# Mean nearest-neighbour distance, formation energy and density of states near the Fermi level for a set of crystals that contain ruthenium

Calculated values of the mean nearest-neighbour distance, formation energy and density of states near the Fermi level follow for 9 crystals that contain ruthenium. The method is LAK, and the program is VASP. The mean atomic mass is not a calculated result. It follows from the formula.

```
crystal,structure,mean nearest-neighbour distance (Å),mean atomic mass (u),formation energy (eV/atom),DOS within 0.2 eV of the Fermi level (states/eV per atom)
NbPtRu2,P4/mmm,2.7814,123,-0.463,0.713
TiRu,CsCl type,2.6937,74,-0.891,0.200
Ta2Co3Ru3,Pmmm,2.6568,105,-0.014,0.955
Ta2Ni3Ru3,Pmmm,2.6557,105,-0.263,0.823
Al3Ru2,I4/mmm,2.5617,57,-0.813,0.228
Al2NiRu,P4/mmm,2.5605,53,-0.735,0.327
NiRuSi4,P4/mmm,2.3673,45,-0.210,0.362
Ni2RuSi6,P-3m1,2.3618,43,-0.200,0.240
RuMoN2,P6_3/mmc,2.1665,56,-0.009,0.860
```

A higher mean atomic mass generally goes with a larger mean nearest-neighbour distance. Compare RuMoN2 with NiRuSi4: the mean atomic mass is 56 u and 45 u, so RuMoN2 has the higher mean atomic mass. The mean nearest-neighbour distance of RuMoN2 (2.1665 Å) is nevertheless smaller than that of NiRuSi4 (2.3673 Å). The largest mean nearest-neighbour distance belongs to NbPtRu2 (2.7814 Å), the smallest mean nearest-neighbour distance to RuMoN2 (2.1665 Å).